The table lists Young's modulus, Poisson's ratio and mean nearest-neighbour distance for 10 crystals that contain iron, calculated with PET-OMat-S in UPET 0.3.1. The mean atomic mass is derived from the composition alone, not from the calculations.

| crystal | structure | Young's modulus (GPa) | Poisson's ratio | mean nearest-neighbour distance (Å) | mean atomic mass (u) |
|---|---|---|---|---|---|
| FeN | I4/mmm | 297.15 | 0.2711 | 2.02 | 35 |
| FeP | I4/mmm | 104.84 | 0.4151 | 2.30 | 43 |
| Mn2FeCo3P3 | Amm2 | 225.91 | 0.3028 | 2.24 | 48 |
| FeCo2Si | Heusler | 177.08 | 0.3409 | 2.43 | 50 |
| Ti4Fe3Co | Im-3m | 204.59 | 0.3070 | 2.56 | 52 |
| Mn3Fe6Si2Ge | Immm | 307.70 | 0.3025 | 2.41 | 52 |
| FeCoRuGe | F-43m | 158.46 | 0.3725 | 2.55 | 72 |
| FePd3 | Pmmm | 143.95 | 0.3196 | 2.70 | 94 |
| FeOs2Sn | Heusler | 207.18 | 0.3446 | 2.71 | 139 |
| FePb2 | rutile | 86.05 | 0.3080 | 2.61 | 157 |

Crystals with a higher Poisson's ratio mostly have a lower Young's modulus. FeCoRuGe and FePb2 go against this: FeCoRuGe has the higher Poisson's ratio (0.3725 against 0.3080), yet its Young's modulus is higher, 158.46 GPa against 86.05 GPa. Ti4Fe3Co: Poisson's ratio 0.3070, Young's modulus 204.59 GPa. FePb2: Poisson's ratio 0.3080, Young's modulus 86.05 GPa. Close in Poisson's ratio, far apart in Young's modulus.

Whether every crystal here can actually be made is not settled by these calculations, and some are known only on paper.